**Results for crystals that contain tantalum: formation energy, longitudinal speed of sound, elastic constant C11 and Young's modulus**

Listed below are 18 crystals that contain tantalum together with their formation energy, longitudinal speed of sound, elastic constant C11 and Young's modulus. These quantities were computed with PBEsol, and the calculations were run in the unnamed plane-wave code.

```
crystal	formation energy (eV/atom)	longitudinal speed of sound (km/s)	C11 (GPa)	Young's modulus (GPa)
TaN (WC type)	-1.3333	6.813	675.3	624.64
TaBO4 (I4_1/amd)	-2.7948	7.984	585.4	416.18
Hf2TaC3 (I4/mmm)	-0.9208	6.495	555.7	519.33
TiTaCN (P-6m2)	-0.8459	6.623	524.4	313.92
Ta2Re3 (R-3m)	-0.1718	5.148	523.7	391.64
TaAlO4 (I4_1/amd)	-2.8975	7.387	486.8	262.03
TaAlRu2 (Heusler)	-0.7169	6.158	460.1	359.70
TaCo2Rh (P4/mmm)	-0.3690	6.028	430.1	391.02
TaCo2 (cubic Laves)	-0.2632	5.812	427.6	357.09
Ta5RuW4 (P4/mmm)	-0.1742	4.739	418.6	261.34
TiTa2Ru3 (P4/mmm)	-0.4478	5.377	403.6	243.11
TaFeRu2 (Heusler)	-0.1361	5.629	378.7	289.51
K2TaVO6 (Fm-3m)	-2.4533	7.767	354.2	287.63
Zr2TaSi2 (P4/mbm)	-0.9064	6.304	336.9	280.77
TaNbC2 (P-4m2)	-0.0179	6.050	333.5	203.48
TaAlPt2 (P4/mmm)	-0.8061	4.429	281.6	185.23
Ta2Si3Ge (P4mm)	-0.4393	6.184	276.5	336.39
Ta2Al5Cu (P4/mmm)	-0.1961	5.799	210.4	212.29
```

The table shows a tendency for the formation energy to decrease as the longitudinal speed of sound increases, such that crystals with a higher longitudinal speed of sound mostly have a lower formation energy. One deviation concerns TaNbC2 and TaAlPt2. The longitudinal speed of sound is higher for TaNbC2, at 6.050 km/s against 4.429 km/s, but the formation energy of TaNbC2, -0.0179 eV/atom, is higher than that of TaAlPt2, -0.8061 eV/atom. Of all the entries, TaBO4 shows the highest longitudinal speed of sound (7.984 km/s), while TaAlPt2 shows the lowest longitudinal speed of sound (4.429 km/s). Among the crystals in the table, 3 contain oxygen. Their mean longitudinal speed of sound is 7.713 km/s, compared with 5.839 km/s for the remainder.